For each of 15 crystals that contain phosphorus, the shear modulus and elastic constant C13 were calculated with MACE-MPA-0 using MACE and are given in the table below.

```
crystal      structure  shear modulus (GPa)  C13 (GPa)
In6As3P2N         P3m1                 22.5      37.13
Al2Ga6As7P        P3m1                 33.8      37.84
Li2AgP        P6_3/mmc                 24.3      13.07
FeNi2PO6            R3                 99.0     133.61
Zr5P3C2           R-3m                106.9     111.28
Nb5P6         P6_3/mcm                 74.5      84.64
GaIn2Sb2P        I-4m2                 22.2      40.92
Al2In3As2P3        R3m                 28.3      40.53
GaP           wurtzite                 42.1      41.74
Ti4AlInP2        P-6m2                 54.5      91.44
InB2As2P          P3m1                 28.9      74.10
CoW4P           P4/mcc                106.8     201.19
MnCoP            P-62m                 99.2     103.48
Ca3Li3SbAsP        P-6                 32.2      27.25
In3AgP2Se2       P-4m2                 17.4      42.63
```

- Zr5P3C2 has the highest shear modulus in the table, 106.9 GPa, and In3AgP2Se2 the lowest, 17.4 GPa.
- Sorting by elastic constant C13 shows a tendency: a higher elastic constant C13 is usually paired with a higher shear modulus.
- Compare In3AgP2Se2 and Ca3Li3SbAsP. The elastic constant C13 is 42.63 GPa for In3AgP2Se2 and 27.25 GPa for Ca3Li3SbAsP, and the shear modulus is 17.4 GPa for In3AgP2Se2 and 32.2 GPa for Ca3Li3SbAsP. The crystal with the higher elastic constant C13 thus has the lower shear modulus, against the tendency.
- The 6 crystals that contain indium have a mean shear modulus of 29.0 GPa. The others average 68.8 GPa.